### Defect formation energy and gap between filled and empty levels of point defects in crystals that contain calcium

The table lists the defect formation energy and gap between filled and empty levels of 11 point defects in crystals that contain calcium. All values were calculated with PBE in Quantum ESPRESSO 7.5.

```
crystal      crystal structure                                     defect  defect formation energy (eV)  gap between filled and empty levels (eV)
SrCa3Hg2Sn2              P-4m2        Ca-on-Hg antisite, cell of 32 atoms                          0.89                                      0.00
CaTe                 rock salt          Cu interstitial, cell of 33 atoms                          1.62                                      0.00
Ca2Pt3O8                  R-3m          Cu interstitial, cell of 27 atoms                          2.04                                      0.00
CaGa2P2               P6_3/mmc          Ca interstitial, cell of 31 atoms                          0.90                                      0.00
CaPtO3                    Cmcm               Pt vacancy, cell of 29 atoms                          3.70                                      0.00
CaAlF5                    C2/c               Al vacancy, cell of 27 atoms                         16.66                                      0.03
CaV2O6                    C2/m  O vacancy (site 3 of 3), cell of 26 atoms                          4.25                                      0.13
SrCaTeS                    R3m                S vacancy, cell of 27 atoms                          4.68                                      0.24
Ca2NF                     R-3m               Ca vacancy, cell of 27 atoms                          4.38                                      0.30
CaSO4                    F-43m                S vacancy, cell of 23 atoms                         13.83                                      2.19
Ca3PbF8                  Pm-3m        Pb-on-Ca antisite, cell of 24 atoms                          4.77                                      4.65
```

Take the 3 crystals that contain fluorine. Their gap between filled and empty levels is 1.66 eV on average. The remaining crystals average 0.32 eV. The gap between filled and empty levels and the defect formation energy mostly rise together. A crystal with a larger gap between filled and empty levels usually has a higher defect formation energy. Not every pair follows the trend. Take the Ca vacancy in Ca2NF and the Al vacancy in CaAlF5, with a gap between filled and empty levels of 0.30 eV and 0.03 eV. The defect formation energy values are 4.38 eV and 16.66 eV. So the defect formation energy of the Ca vacancy in Ca2NF is lower, against the trend. The energies below are for neutral defects, with atoms exchanged with the pure elements.